### Distance to the site's neighbours and substitution energy of bromine-doped crystals that contain selenium

For 9 bromine-doped crystals that contain selenium, the table gives distance to the site's neighbours and substitution energy as calculated with PET-OMAD-S in UPET 0.3.1.

| crystal | crystal structure | defect | mean distance to neighbours (Å) | substitution energy (eV) |
|---|---|---|---|---|
| CdPbTeSe | R3m | Br-doped, cell of 28 atoms | 3.172 | -1.0 |
| Zn2SeS | P-4m2 | Br-doped, cell of 32 atoms | 2.654 | 0.8 |
| WSe2 | – | Br-doped, sheet, cell of 36 atoms | 2.570 | 0.8 |
| SnPbTeSe | R3m | Br-doped, cell of 28 atoms | 3.253 | -0.6 |
| PdTeSe | P3m1 | Br-doped, cell of 27 atoms | 2.684 | 0.0 |
| Cu3Se2 | Cmm2 | Br-doped, cell of 30 atoms | 2.793 | 0.1 |
| Cd3TeSe2 | P-3m1 | Br-doped, cell of 24 atoms | 3.006 | -1.2 |
| ZnGeSeC | R3m | Br-doped, cell of 28 atoms | 2.549 | 0.0 |
| Cd6Se5S | Cm | Br-doped, cell of 36 atoms | 2.866 | 0.0 |

- The 4 crystals that contain tellurium have a mean substitution energy of -0.7 eV, the others one of 0.3 eV.
- The substitution energy mostly falls as the distance to the site's neighbours rises: a larger distance to the site's neighbours tends to mean a lower substitution energy.
- One exception is Br-doped Zn2SeS. Its distance to the site's neighbours is larger than that of Br-doped ZnGeSeC, 2.654 Å against 2.549 Å, but its substitution energy is higher, 0.8 eV against 0.0 eV.
- Likewise, Br-doped SnPbTeSe combines a larger distance to the site's neighbours than Br-doped Cd3TeSe2 (3.253 Å against 3.006 Å) with a higher substitution energy (-0.6 eV against -1.2 eV).